## Computed values of refractive index at 589 nm with excitons and energy of the first bright exciton for crystals of three elements

Calculations with G0W0+BSE in VASP 6.6.1 yield the refractive index at 589 nm with excitons and energy of the first bright exciton of 15 crystals of three elements, which the table collects. The geometries come from an earlier relaxation with r2SCAN.

| crystal | structure | refractive index at 589 nm, with excitons | first bright exciton (eV) |
|---|---|---|---|
| CdTiO3 | R3c | 2.396 | 3.9 |
| HfSnS4 | I-4 | 2.378 | 3.0 |
| LiTaO3 | R3c | 2.265 | 5.2 |
| ScAl3N4 | P3m1 | 2.261 | 4.0 |
| CaTiO3 | R3c | 2.249 | 4.6 |
| SbNO | Cc | 2.233 | 2.7 |
| WSnO5 | C2 | 2.222 | 3.9 |
| HfZnO3 | R-3 | 2.102 | 5.5 |
| Ge4PbO9 | C2 | 2.046 | 4.8 |
| ZrSiO4 | I4_1/amd | 1.987 | 6.8 |
| SrWO4 | I4_1/a | 1.873 | 5.7 |
| BaCN2 | R-3m | 1.831 | 5.0 |
| BaWO4 | I4_1/a | 1.828 | 5.2 |
| PNO | Cc | 1.773 | 6.8 |
| LiAlO2 | I4_1/amd | 1.717 | 8.9 |

With 8.9 eV, LiAlO2 has the highest energy of the first bright exciton of all, while the energy of the first bright exciton of SbNO, 2.7 eV, is the lowest in the table. Crystals with a higher energy of the first bright exciton tend to have a lower refractive index at 589 nm with excitons, though not without exception. LiTaO3 and WSnO5 go against this tendency: LiTaO3 has the higher energy of the first bright exciton of the two (5.2 eV against 3.9 eV), yet its refractive index at 589 nm with excitons, 2.265, is higher than that of WSnO5, 2.222.